Collected here are the density, density of states near the Fermi level and mean nearest-neighbour distance of 8 crystals that contain titanium, as obtained from vdW-DF-cx calculations in VASP 6.6.1.

| crystal | structure | density (g/cm³) | DOS within 0.2 eV of the Fermi level (states/eV per atom) | mean nearest-neighbour distance (Å) |
|---|---|---|---|---|
| Ti2AlC | P6_3/mmc | 4.08 | 0.3 | 2.2915 |
| Ti2SiGe | Pmmm | 5.43 | 0.6 | 2.6155 |
| Ti2GeC | P6_3/mmc | 5.68 | 0.4 | 2.2683 |
| Ti2SnC | P6_3/mmc | 6.41 | 0.5 | 2.3321 |
| Ti2Pd | P4/nmm | 7.08 | 1.4 | 2.6594 |
| TiMo | CsCl type | 7.79 | 1.7 | 2.7102 |
| HfTi2NbN4 | P-6m2 | 8.60 | 0.4 | 2.1562 |
| Hf2TiC3 | P-3m1 | 10.55 | 0.1 | 2.2498 |

In most cases, a crystal with a larger mean nearest-neighbour distance also has a higher density of states near the Fermi level. An exception to the tendency is found in Ti2AlC and HfTi2NbN4, where the mean nearest-neighbour distance is larger for Ti2AlC (2.2915 Å versus 2.1562 Å) while the density of states near the Fermi level of Ti2AlC is lower (0.3 states/eV per atom versus 0.4 states/eV per atom). Taken on their own, the 4 crystals that contain carbon give a mean density of states near the Fermi level of 0.3 states/eV per atom, against 1.0 states/eV per atom for the rest. Among these crystals, the highest density of states near the Fermi level belongs to TiMo (1.7 states/eV per atom) and the lowest density of states near the Fermi level to Hf2TiC3 (0.1 states/eV per atom).